### Formation energy and density of crystals that contain germanium

The calculations used PBEsol in VASP 6.6.1 and cover 13 crystals that contain germanium. For each, the table gives the formation energy and density.

<table>
<tr><th>crystal</th><th>formation energy (eV/atom)</th><th>density (g/cm³)</th></tr>
<tr><td>GePb6C5 (R3)</td><td>1.3530</td><td>9.43</td></tr>
<tr><td>Ru2Ge3 (P-4c2)</td><td>-0.3845</td><td>9.26</td></tr>
<tr><td>Ni3IrSi3Ge (Pm)</td><td>-0.5659</td><td>8.51</td></tr>
<tr><td>ZrHfCo4Si3Ge (Amm2)</td><td>-0.7808</td><td>8.26</td></tr>
<tr><td>Ti2Co2SiGe (P-6)</td><td>-0.7674</td><td>6.74</td></tr>
<tr><td>GeSnO4 (P-4m2)</td><td>-1.5103</td><td>6.64</td></tr>
<tr><td>CuAgHgGeSe4 (Aem2)</td><td>-0.1661</td><td>6.45</td></tr>
<tr><td>Cu4Hg2GePbSe2S6 (Cm)</td><td>-0.2485</td><td>6.24</td></tr>
<tr><td>Ti3GeO4 (Imm2)</td><td>-2.2446</td><td>5.49</td></tr>
<tr><td>SiGe5 (P2_1)</td><td>0.1192</td><td>5.43</td></tr>
<tr><td>Si4Ge7Sn3 (R3m)</td><td>0.0775</td><td>4.78</td></tr>
<tr><td>ZrSi3Ge3C (P3m1)</td><td>0.0059</td><td>4.29</td></tr>
<tr><td>SrAlGe (P-6m2)</td><td>-0.4931</td><td>4.19</td></tr>
</table>

The data give no clear sign that the formation energy depends on the density. A similar density does not guarantee a similar formation energy. Ti3GeO4 and SiGe5 have a density of 5.49 g/cm³ and 5.43 g/cm³ but a formation energy of -2.2446 eV/atom and 0.1192 eV/atom. Across the table, the density spans from 4.19 g/cm³ for SrAlGe up to 9.43 g/cm³ for GePb6C5.